Computed values of maximum zone-centre phonon frequency without LO shift, formation energy and elastic constant C12 for crystals that contain lead

This table records the maximum zone-centre phonon frequency without LO shift, formation energy and elastic constant C12 calculated for 10 crystals that contain lead. UPET 0.3.1 was used with PET-OMAD-S throughout. Not all of the crystals here are known to be makeable. Calculations of this kind did not decide this, and some exist only on paper.

```
crystal        structure  max. phonon at Γ, no LO shift (cm⁻¹)  formation energy (eV/atom)  C12 (GPa)
InAg6Pb           P4/mmm                                   148                       0.024      82.25
YGaPb       half-Heusler                                   154                      −0.260      43.62
GePbSeS              R3m                                   202                      −0.378      31.68
Pb4TeSeS2            R3m                                   206                      −0.489      25.76
MgPb2SeS2           P3m1                                   268                      −0.791      33.00
GePbP2             I-42d                                   368                       0.124      63.17
Sc2Pb2P2C          P-6m2                                   440                      −0.137      57.36
BePbSeS             P3m1                                   456                      −0.490      27.01
Si7Ge4PbC4          P3m1                                   734                       0.245      43.84
Si4PbC5             P3m1                                   898                       0.240      98.02
```

The elastic constant C12 tended to follow the formation energy. Crystals whose formation energy was higher generally showed a higher elastic constant C12. The tendency did not hold for Si7Ge4PbC4 and InAg6Pb. Si7Ge4PbC4 had a formation energy of 0.245 eV/atom and an elastic constant C12 of 43.84 GPa, while InAg6Pb had 0.024 eV/atom and 82.25 GPa, so the higher formation energy came with the lower elastic constant C12. Another exception concerned Pb4TeSeS2 and MgPb2SeS2. Although Pb4TeSeS2 had the higher formation energy, at −0.489 eV/atom against −0.791 eV/atom, its elastic constant C12 was lower, at 25.76 GPa against 33.00 GPa for MgPb2SeS2.